**Crystals that contain oxygen: computed formation energy, maximum atomic spin moment, mean nearest-neighbour distance and band gap**

Here are 6 crystals that contain oxygen. For each one we give the formation energy, maximum atomic spin moment, mean nearest-neighbour distance and band gap, calculated with LDA in SIESTA.

```
crystal     structure  formation energy (eV/atom)  max. spin moment of an atom (μB)  mean nearest-neighbour distance (Å)  band gap (eV)
CdCoO2          P-4m2                       −0.94                               2.5                                1.979            0.0
MnNiAs2O6         R3m                       −1.36                               2.7                                1.886            0.3
Li4Mn3NiO8       R-3m                       −2.07                               2.1                                1.959            0.0
V2MoSnO8         Immm                       −2.38                               1.1                                1.939            0.0
Ba2TiRuO6        Pmm2                       −3.01                               0.0                                2.125            0.0
Hf2TiNbO8        Cmm2                       −3.58                               0.4                                1.995            0.0
```

- In most cases a higher formation energy goes with a larger maximum atomic spin moment.
- Take CdCoO2 and MnNiAs2O6. The formation energy of CdCoO2 is higher, −0.94 eV/atom against −1.36 eV/atom. But its maximum atomic spin moment is smaller, 2.5 μB against 2.7 μB.
- The formation energy spans a range from −3.58 eV/atom for Hf2TiNbO8 to −0.94 eV/atom for CdCoO2.

With LDA, calculated band gaps tend to come out smaller than measured values.